Scope: 10 crystals of space group P6/mmm. Quantities: density, elastic constant C44 and Debye temperature. All were calculated with r2SCAN in the unnamed plane-wave code.

| crystal | density (g/cm³) | C44 (GPa) | elastic Debye temperature (K) |
|---|---|---|---|
| LaRu3B2 | 9.46 | 98.4 | 458.1 |
| ThLaAg4 | 9.37 | 24.5 | 184.9 |
| CaPd5 | 8.85 | 53.4 | 313.7 |
| LaCu2 | 7.14 | 17.6 | 188.8 |
| CaCu5 | 6.73 | 50.6 | 351.5 |
| Mn3CdGe2 | 6.70 | 57.2 | 324.9 |
| WO3 | 6.45 | 64.8 | 585.3 |
| HfBe5 | 6.11 | 175.2 | 696.7 |
| ZrHfBe10 | 4.85 | 172.8 | 762.9 |
| ZrBe5 | 3.63 | 170.2 | 863.4 |

The density ranges from 3.63 g/cm³ for ZrBe5 to 9.46 g/cm³ for LaRu3B2. Crystals with a higher density mostly have a lower Debye temperature. LaRu3B2 and LaCu2 go against this. LaRu3B2 has the higher density (9.46 g/cm³ against 7.14 g/cm³), yet its Debye temperature is higher: 458.1 K against 188.8 K. The 3 crystals that contain beryllium have a mean density of 4.86 g/cm³. The others average 7.81 g/cm³. LaRu3B2 (9.46 g/cm³) and ThLaAg4 (9.37 g/cm³) are close in density. Their Debye temperature values, 458.1 K and 184.9 K, are well apart.